Calculated minimum direct gaps of crystals that contain selenium

For 8 crystals that contain selenium, we calculated minimum direct gaps with HSE03, using the unnamed code. The results are given in the following table. These calculations start from structures that had previously been relaxed with rVV10. Only the mean atomic mass is not a calculated quantity here. It is fixed by the formula.

\begin{tabular}{lrrr}
\hline
crystal & structure & mean atomic mass (u) & minimum direct gap (eV) \\
\hline
Pb4Te2SeS & Pm & 149.38 & 0.92 \\
Bi2TeSe2 & R-3m & 140.70 & 0.87 \\
W2Te3Se & P3m1 & 138.24 & 0.68 \\
WTeSe & P-3m1 & 130.14 & 1.49 \\
WTeSe & P6\_3mc & 130.14 & 1.55 \\
Sn4Te2SeS & Pm & 105.13 & 1.12 \\
MoTeSe & P-3m1 & 100.84 & 1.42 \\
Sc2TeSe2 & R-3m & 75.09 & 2.17 \\
\hline
\end{tabular}

There is a general tendency for the mean atomic mass to be lower in crystals whose minimum direct gap is larger. Not every pair follows the rule. For Pb4Te2SeS the minimum direct gap is 0.92 eV and for W2Te3Se it is 0.68 eV, yet the mean atomic mass of Pb4Te2SeS (149.38 u) is higher than that of W2Te3Se (138.24 u). The same kind of deviation is seen between WTeSe (P6_3mc) and MoTeSe. The minimum direct gap of WTeSe (P6_3mc) is larger than that of MoTeSe (1.55 eV and 1.42 eV), and yet the mean atomic mass of WTeSe (P6_3mc) is higher, at 130.14 u against 100.84 u. The largest minimum direct gap in the table belongs to Sc2TeSe2, at 2.17 eV, and the smallest to W2Te3Se, at 0.68 eV.